This table holds calculated values for 15 films with (010) faces. It gives their surface energy and work function. PBEsol in Quantum ESPRESSO 7.5 was used.

| crystal | crystal structure | film | surface energy (J/m²) | work function (eV) |
|---|---|---|---|---|
| Ta2W3Mo(010) | Cmm2 | 6.8 Å | 3.256 | 4.91 |
| Fe3Ni(010) | Cmmm | 3.9 Å | 2.603 | 4.89 |
| Nb2AsP(010) | Pc | 4.8 Å | 1.951 | 4.77 |
| Nb2W3(010) | Fmmm | 9.0 Å | 3.093 | 4.69 |
| Ta2W2Mo(010) | Cm | 4.5 Å | 3.145 | 4.65 |
| ZrNb3(010) | Cmmm | 12.0 Å | 1.980 | 4.34 |
| Mg3Cu5(010) | Amm2 | 17.9 Å | 1.487 | 4.29 |
| Al3Cu(010) | R-3m | 8.4 Å | 1.140 | 4.03 |
| Ti2SiGe(010) | P-6m2 | 5.2 Å | 1.823 | 3.88 |
| HfTiN(010) | Cmmm | 7.5 Å | 2.823 | 3.64 |
| WMoO5(010) | Amm2 | 5.6 Å | 0.771 | 3.62 |
| YNi(010) | Pnma | 8.2 Å | 1.449 | 3.46 |
| Li2CuO2(010) | Immm | 5.5 Å | 0.697 | 3.22 |
| Zr4CrN5(010) | Immm | 6.8 Å | 1.477 | 2.74 |
| ZrTiN2(010) | Pmmn | 6.6 Å | 1.467 | 2.58 |

The work function ranges from 2.58 eV for ZrTiN2(010) to 4.91 eV for Ta2W3Mo(010). Crystals with a larger work function mostly have a higher surface energy. The tendency does not hold for Fe3Ni(010) and Ta2W2Mo(010). The work function of Fe3Ni(010) is larger (4.89 eV, against 4.65 eV for Ta2W2Mo(010)). Its surface energy is lower (2.603 J/m², against 3.145 J/m²). Split the table into the 3 crystals that contain nitrogen and the rest. The mean work function is 2.99 eV for the first group and 4.23 eV for the second. The work function of HfTiN(010) is 3.64 eV, that of WMoO5(010) is 3.62 eV. These are almost equal. The surface energy, however, is 2.823 J/m² for HfTiN(010) and 0.771 J/m² for WMoO5(010).